Calculated electron affinity, minimum direct gap, surface energy and mean nearest-neighbour distance of films with (001) faces

Listed below are the electron affinity, minimum direct gap, surface energy and mean nearest-neighbour distance of 10 films with (001) faces. All values were obtained from calculations with PBEsol in VASP.

| crystal | crystal structure | film | electron affinity (eV) | minimum direct gap (eV) | surface energy (J/m²) | mean nearest-neighbour distance (Å) |
|---|---|---|---|---|---|---|
| Na2S(001) | Pnma | 16.6 Å | 2.03 | 1.91 | 0.4 | 2.728 |
| KHgS(001) | C2/m | 21.3 Å | 2.00 | 1.16 | 0.2 | 2.819 |
| YWN3(001) | C2/c | 8.7 Å | 4.04 | 1.59 | 1.7 | 1.922 |
| In2O3(001) | C2/m | 13.2 Å | 5.81 | 0.84 | 0.9 | 2.128 |
| BaTeO3(001) | P2_1/m | 13.5 Å | 2.72 | 2.52 | 0.2 | 2.054 |
| TiO2(001) | Pbcn | 9.8 Å | 4.47 | 2.58 | 1.2 | 1.830 |
| BaCeO3(001) | Pnma | 12.4 Å | 3.03 | 2.08 | 0.9 | 2.274 |
| CdAs(001) | Pbca | 8.0 Å | 3.90 | 0.79 | 0.4 | 2.541 |
| SrS(001) | rock salt | 9.0 Å | 2.15 | 2.39 | 0.4 | 2.957 |
| TiMoN2O2(001) | C2/m | 6.3 Å | 5.02 | 1.65 | 0.7 | 1.828 |

For most entries, a larger electron affinity is accompanied by a smaller mean nearest-neighbour distance. In2O3(001) and YWN3(001) run against this tendency. Although In2O3(001) has the larger electron affinity (5.81 eV, compared with 4.04 eV for YWN3(001)), its mean nearest-neighbour distance of 2.128 Å is larger than the 1.922 Å of YWN3(001). SrS(001) is found to have the largest mean nearest-neighbour distance in the table (2.957 Å), while TiMoN2O2(001) has the smallest (1.828 Å).